This entry recorded the mean nearest-neighbour distance, electron–phonon coupling constant, product of resistivity and mean free path and Young's modulus of 15 crystals that contain molybdenum. All values were calculated at the PBEsol level with the unnamed code.

```
crystal      structure  mean nearest-neighbour distance (Å)  electron–phonon coupling λ  resistivity × mean free path (×10⁻¹⁶ Ω m²)  Young's modulus (GPa)
AgPtMo2           Pmm2                                 2.71                        0.36                                        12.4                 265.52
WMoSi2Ge2         Cmmm                                 2.62                        0.11                                        46.9                 405.73
HfMo2      cubic Laves                                 2.80                        0.28                                        11.5                 195.02
AlWMoC            P3m1                                 2.31                        0.57                                        11.2                 307.70
NbMo              Cmme                                 2.71                        0.34                                         6.8                 232.25
NbMo2        CdI2 type                                 2.74                        0.27                                         6.8                 270.50
TiNbMo2          F-43m                                 2.74                        0.57                                         5.2                 162.13
AgMo3             Cmmm                                 2.69                        0.59                                         7.6                 141.07
Ta2Mo3            R-3m                                 2.72                        0.23                                         8.9                 274.92
TiTaMo2           P4mm                                 2.72                        0.59                                         6.1                 211.04
Ti3MoSi2          Fmm2                                 2.54                        0.42                                        13.1                 285.17
V3Mo2             R-3m                                 2.59                        0.37                                         7.4                 205.62
MoP2              C2/m                                 2.38                        0.29                                        33.3                 312.23
HfMoPC            P3m1                                 2.30                        0.45                                        17.9                 314.76
TiTa2Mo3        P4/mmm                                 2.75                        0.65                                         5.6                 155.38
```

A larger product of resistivity and mean free path mostly went together with a higher Young's modulus. Compared with NbMo2, HfMo2 had a larger product of resistivity and mean free path, 11.5 ×10⁻¹⁶ Ω m² against 6.8 ×10⁻¹⁶ Ω m², but a lower Young's modulus, 195.02 GPa against 270.50 GPa, contrary to the tendency.